Table of substitution energy, distance to the site's neighbours and change in volume per atom for selenium-doped crystals that contain nitrogen

None of the numbers below were measured. The substitution energy, distance to the site's neighbours and change in volume per atom of these 12 selenium-doped crystals that contain nitrogen were calculated with MACE-MPA-0 in MACE 0.3.16.

| crystal | crystal structure | defect | substitution energy (eV) | mean distance to neighbours (Å) | change in volume (%) |
|---|---|---|---|---|---|
| AlN | wurtzite | Se-doped, +0.75% biaxial strain in the (0001) plane, cell of 36 atoms | 3.5 | 2.305 | 2.8 |
| TaWCN | Pmm2 | Se-doped, cell of 32 atoms | 2.6 | 2.410 | 3.8 |
| Al3Ga4BAs4N4 | P3m1 | Se-doped, cell of 32 atoms | -0.4 | 2.435 | 0.7 |
| TaNbCN | P3m1 | Se-doped, cell of 36 atoms | 2.9 | 2.441 | 3.0 |
| Ga2PN | Cm | Se-doped, cell of 32 atoms | -0.2 | 2.481 | 0.8 |
| HfN | NiAs type | Se-doped, cell of 48 atoms | 4.5 | 2.482 | 2.6 |
| Hf4C3N | Pm-3m | Se-doped, cell of 32 atoms | 1.9 | 2.496 | 3.1 |
| GaInN2 | R3m | Se-doped, cell of 28 atoms | 1.2 | 2.497 | 4.8 |
| Sc5AlN6 | P2/m | Se-doped, cell of 24 atoms | 3.0 | 2.512 | 9.8 |
| Zr2Hf2CN3 | R3m | Se-doped, cell of 32 atoms | 4.0 | 2.526 | 3.6 |
| InN | rock salt | Se-doped, cell of 32 atoms | 1.2 | 2.593 | 5.8 |
| Ga4P3N | P-43m | Se-doped, cell of 32 atoms | -1.8 | 2.597 | 4.0 |

Se-doped Ga4P3N has the largest distance to the site's neighbours in the table, at 2.597 Å, and Se-doped AlN the smallest, at 2.305 Å. There is a clear tendency here for a larger distance to the site's neighbours to come with a larger change in volume per atom. The trend does not hold for Se-doped HfN and Se-doped TaWCN. With 2.482 Å against 2.410 Å, Se-doped HfN is the one whose distance to the site's neighbours is larger, but its change in volume per atom is smaller (2.6 % against 3.8 %). Averaged over the 3 crystals that contain aluminium, the distance to the site's neighbours is 2.417 Å. Averaged over all the others, it is 2.503 Å.